**Elemental crystals compared by bulk modulus and volume per atom**

We report here the bulk modulus and volume per atom of 14 elemental crystals. Each value comes from a revPBE calculation run in GPAW.

| crystal | structure | bulk modulus (GPa) | volume per atom (Å³) |
|---|---|---|---|
| Sn | diamond | 33.81 | 37.4 |
| Ge | diamond | 57.11 | 24.4 |
| Al | fcc | 76.80 | 16.7 |
| Si | diamond | 85.85 | 20.8 |
| Zr | fcc | 86.91 | 23.6 |
| Ti | fcc | 104.89 | 17.7 |
| Au | fcc | 126.23 | 18.5 |
| Cu | fcc | 126.59 | 12.4 |
| Nb | bcc | 163.40 | 18.3 |
| Ta | bcc | 188.89 | 18.6 |
| Pt | fcc | 232.48 | 15.8 |
| Mo | bcc | 250.71 | 15.9 |
| W | bcc | 297.59 | 16.3 |
| Ir | fcc | 337.92 | 14.6 |

The bulk modulus ranges from 33.81 GPa for Sn to 337.92 GPa for Ir. When the crystals are compared pairwise, the one with the higher bulk modulus mostly has the smaller volume per atom. Not every pair follows the rule. For Ta the bulk modulus is 188.89 GPa and for Al it is 76.80 GPa, yet the volume per atom of Ta (18.6 Å³) is larger than that of Al (16.7 Å³).